## Computed distance to the site's neighbours, substitution energy and maximum atomic spin moment for point defects in crystals that contain titanium

Calculation setup: r2SCAN, code unnamed. The table gives distance to the site's neighbours, substitution energy and maximum atomic spin moment for 6 point defects in crystals that contain titanium.

| crystal | crystal structure | defect | mean distance to neighbours (Å) | substitution energy (eV) | max. spin moment of an atom (μB) |
|---|---|---|---|---|---|
| TiO2 | I4_1/amd | Na-doped, cell of 54 atoms | 2.282 | 9.81 | 0.3 |
| BaTiO3 | R3m | Ge-doped, cell of 35 atoms | 2.436 | 9.69 | 0.7 |
| SrTiO3 | I4/mcm | Ru-doped, cell of 40 atoms | 1.970 | 7.02 | 1.3 |
| TiNiO3 | R-3 | Al-doped, cell of 40 atoms | 1.941 | −3.60 | 1.6 |
| TiPt3 | P6_3/mmc | V-doped, cell of 32 atoms | 2.774 | 1.74 | 1.8 |
| TiAu2 | I4/mmm | Mn-doped, cell of 27 atoms | 2.827 | 0.55 | 4.4 |

The highest substitution energy in the table belongs to Na-doped TiO2 (9.81 eV), the lowest to Al-doped TiNiO3 (−3.60 eV). Sorting by maximum atomic spin moment roughly reverses the order by substitution energy, with a larger maximum atomic spin moment usually meaning a lower substitution energy. V-doped TiPt3 and Al-doped TiNiO3 do not fit the tendency. The maximum atomic spin moment of V-doped TiPt3 is larger (1.8 μB against 1.6 μB), while its substitution energy is higher (1.74 eV against −3.60 eV).